This table covers 9 point defects in crystals that contain sulfur. For each, it gives the defect formation energy and gap between filled and empty levels, calculated with PBEsol in Quantum ESPRESSO.

```
crystal,crystal structure,defect,defect formation energy (eV),gap between filled and empty levels (eV)
Cd3TeSeS,P3m1,"Te-on-S antisite, −1.5% biaxial strain in the (0001) plane, cell of 24 atoms",0.6,0.03
Zn2Cd2Se3S,Pm,"S interstitial, cell of 33 atoms",1.1,0.95
BaNa4S2Br2,P4/mmm,"H interstitial, cell of 37 atoms",1.5,0.00
ZnCdC4S4N4,I-4,"N-on-S antisite, cell of 28 atoms",1.9,0.31
Ge3TeSeS,P3m1,"Se vacancy, cell of 23 atoms",2.1,0.28
Cd2SeS,P3m1,"Se vacancy, cell of 35 atoms",2.4,1.26
Ga4SeS3,Pm,"Ga vacancy (site 4 of 4), cell of 31 atoms",2.8,0.00
PdPtS4,–,"Pd vacancy, sheet, cell of 35 atoms",2.8,0.44
Sn2SeS3,Imm2,"Sn vacancy (next to 5 S and 1 Se), cell of 23 atoms",2.9,0.03
```

In this table, defect formation energy and gap between filled and empty levels show no clear relation. On average, the defect formation energy is 1.5 eV for the 4 crystals that contain cadmium. For the rest, it is 2.4 eV. The defect formation energy ranges from 0.6 eV for the Te-on-S antisite in Cd3TeSeS to 2.9 eV for the Sn vacancy in Sn2SeS3.